Computed electron affinity, ionisation energy and minimum direct gap of selected films that contain carbon

This table gives calculated values of the electron affinity, ionisation energy and minimum direct gap for 6 films that contain carbon. All calculations were carried out with r2SCAN in the unnamed plane-wave code.

| crystal | crystal structure | film | electron affinity (eV) | ionisation energy (eV) | minimum direct gap (eV) |
|---|---|---|---|---|---|
| CsCN(010) | Amm2 | 17.2 Å | 1.227 | 6.0 | 5.14 |
| CsCSN(100) | Pnma | 8.2 Å | 0.926 | 5.7 | 4.83 |
| SiC(10-10) | wurtzite | 10.7 Å, H-capped | 2.001 | 5.1 | 3.49 |
| GeC(10-10) | wurtzite | 11.3 Å, H-capped | 1.529 | 4.5 | 2.95 |
| Mg2C(110) | antifluorite | 11.5 Å | 3.272 | 4.1 | 0.80 |
| Ga2CO(11-20) | R3m | 9.9 Å | 4.377 | 4.6 | 0.21 |

The minimum direct gap and the electron affinity broadly move in opposite directions. A crystal with a larger minimum direct gap will usually have a smaller electron affinity, though not always. The trend does not hold everywhere. Compare CsCN(010) and CsCSN(100), with a minimum direct gap of 5.14 eV and 4.83 eV respectively. Although CsCN(010) has the larger minimum direct gap, its electron affinity of 1.227 eV is larger than the 0.926 eV found for CsCSN(100). The minimum direct gap ranges from 0.21 eV for Ga2CO(11-20) to 5.14 eV for CsCN(010).